Calculations with r2SCAN+D4, run in VASP 6.6.1, supplied the electron affinity, ionisation energy and minimum direct gap of the 6 films that contain chlorine collected in the table below. Before these calculations, the crystal structures had been relaxed with a different method, PBEsol.

| crystal | crystal structure | film | electron affinity (eV) | ionisation energy (eV) | minimum direct gap (eV) |
|---|---|---|---|---|---|
| Sr2CN2Cl2(010) | C2/m | 10.6 Å | 1.07 | 4.8 | 3.800 |
| Sr4H7Cl(001) | – | 14 Å, Cl at the surface | 2.12 | 5.8 | 4.000 |
| Ba2ICl3(001) | – | 9 Å, I at the surface | 1.94 | 6.7 | 4.792 |
| BaCl2(001) | – | 9 Å, Cl at the surface | 1.17 | 7.2 | 6.034 |
| LaCl3(0001) | P6_3/m | 10.8 Å | 2.76 | 7.2 | 4.496 |
| Mg3H2Cl4(100) | I4/mmm | 14.6 Å | 3.24 | 7.8 | 4.519 |

As a rule, crystals with a higher ionisation energy here also have a larger electron affinity, though the pattern is not without exceptions. BaCl2(001) and Sr4H7Cl(001) go against the tendency: BaCl2(001) has the higher ionisation energy of the two (7.2 eV against 5.8 eV), while its electron affinity is smaller (1.17 eV against 2.12 eV).